### Calculated values: band gaps of crystals of space group Imm2 that contain gallium

We calculated the band gaps of 16 crystals of space group Imm2 that contain gallium with r2SCAN in GPAW. The table collects the results. All crystal structures were relaxed beforehand with PBE. Mean atomic masses are taken from the formulas, not from the calculations.

| crystal | band gap (eV) | mean atomic mass (u) |
|---|---|---|
| ScAlGaN3 | 2.09 | 30.6 |
| AlGa2AsP2 | 1.88 | 50.5 |
| Al3Ga2As2P3 | 1.84 | 46.3 |
| Al2GaAsP2 | 1.82 | 43.4 |
| Ga5AsP4 | 1.75 | 54.7 |
| Al2GaAs3 | 1.72 | 58.1 |
| Al3Ga2As3P2 | 1.69 | 50.7 |
| AlGa2As2P | 1.61 | 57.9 |
| Ga3As2P | 1.11 | 65.0 |
| Ga2InAsP2 | 0.94 | 65.2 |
| AlGa2P2N | 0.75 | 40.4 |
| AlGaInAs3 | 0.74 | 72.7 |
| Ga2BAs3 | 0.72 | 62.5 |
| SrAl2Ga2 | 0.00 | 56.2 |
| Ga2WB2 | 0.00 | 69.0 |
| SrGa2Sn2 | 0.00 | 92.9 |

In general, the mean atomic mass is lower for crystals whose band gap is larger. Compared with AlGa2P2N, Ga5AsP4 has the larger band gap (1.75 eV against 0.75 eV), yet its mean atomic mass is higher, at 54.7 u against 40.4 u.